# Formation energy, elastic constant C44 and elastic constant C11 for a set of crystals that contain boron

Below are 16 crystals that contain boron with their formation energy, elastic constant C44 and elastic constant C11. The values come from calculations with PBEsol, run in VASP 6.6.1.

```
crystal	formation energy (eV/atom)	C44 (GPa)	C11 (GPa)
Cr3B2 (P4/mbm)	-0.48	236.63	621.9
BN (rock salt)	0.29	634.67	577.3
Ti4BN3 (Pm-3m)	-1.62	169.58	556.8
YB6 (Pm-3m)	-0.40	34.24	470.9
Sc2AlBN4 (P4/mmm)	-0.82	166.41	427.6
TiTaB2 (P4/mmm)	-0.55	98.37	397.2
CeIr3B (Pm-3m)	-0.52	39.61	387.0
Mg2Ni3B (R-3m)	-0.23	63.70	282.7
GaB3P4 (P-43m)	-0.22	129.53	260.5
GaB2As3 (P3m1)	0.07	65.48	197.6
AlBP2 (R3m)	-0.20	60.55	197.1
Sc3BBi (Pm-3m)	-0.61	57.20	195.1
LaMgBN (P4/nmm)	-0.73	58.81	143.3
In2BAsP2 (I-4m2)	0.10	38.01	119.2
Ga4B2Sb3As3 (P3m1)	0.20	36.41	98.5
Al5BSb6 (P3m1)	0.08	23.92	96.3
```

The elastic constant C44 is highest for BN (634.67 GPa) and lowest for Al5BSb6 (23.92 GPa). Crystals with a higher elastic constant C44 mostly have a higher elastic constant C11.

One exception is GaB2As3. It has a higher elastic constant C44 than YB6 (65.48 GPa against 34.24 GPa), but a lower elastic constant C11 (197.6 GPa against 470.9 GPa). AlBP2 and CeIr3B are another exception. AlBP2 has the higher elastic constant C44 (60.55 GPa against 39.61 GPa), but its elastic constant C11 is lower: 197.1 GPa against 387.0 GPa. The mean elastic constant C44 is 257.37 GPa for the crystals that contain nitrogen. There are 4 of them. The mean for all other crystals is 73.64 GPa.